The table below holds minimum optical phonon frequency, density and maximum zone-centre phonon frequency without LO shift for 17 crystals that contain osmium. All values were calculated with PET-MAD-S 1.6 using UPET.

```
crystal,min. optical phonon at Γ (cm⁻¹),density (g/cm³),"max. phonon at Γ, no LO shift (cm⁻¹)"
OsTeSe (Pmn2_1),106.43,10.4,254.8
OsPb (P2_13),54.65,17.4,170.7
Zn4GaInOs2 (R-3m),41.99,11.7,210.9
Zn4GaAgOs2 (R-3m),53.12,12.1,210.7
LuYAuOs (F-43m),88.36,13.1,170.7
RuOsAs4 (P2/m),130.71,9.6,312.8
OsP2 (Pnnm),142.60,9.5,543.6
Li3Os4Si3 (C2/m),92.86,11.9,567.4
LaOs4Bi12 (Im-3),-25.27,12.3,171.3
Al4RuOs (C2/m),125.78,8.0,457.8
OsBiP (Pmn2_1),74.50,12.3,463.9
OsGe (P2_13),102.58,14.7,326.4
OsSbP (Pmn2_1),101.76,10.4,430.8
OsSb2 (Pnnm),94.58,11.0,227.2
LuYCuOs (F-43m),100.84,11.1,176.0
OsAs2 (Pnnm),126.73,10.9,319.5
YMgScOs (F-43m),110.30,7.1,292.7
```

OsPb has the highest density in the table, 17.4 g/cm³. YMgScOs has the lowest, 7.1 g/cm³. Where the minimum optical phonon frequency is higher, the density is mostly lower. OsGe vs Zn4GaInOs2: the minimum optical phonon frequency of OsGe is higher (102.58 cm⁻¹ vs 41.99 cm⁻¹), its density higher (14.7 g/cm³ vs 11.7 g/cm³). Contrary to the trend. The phonon frequencies are tabulated below, with imaginary frequencies written as negative numbers. A structure with one or more of these is not stable in this form.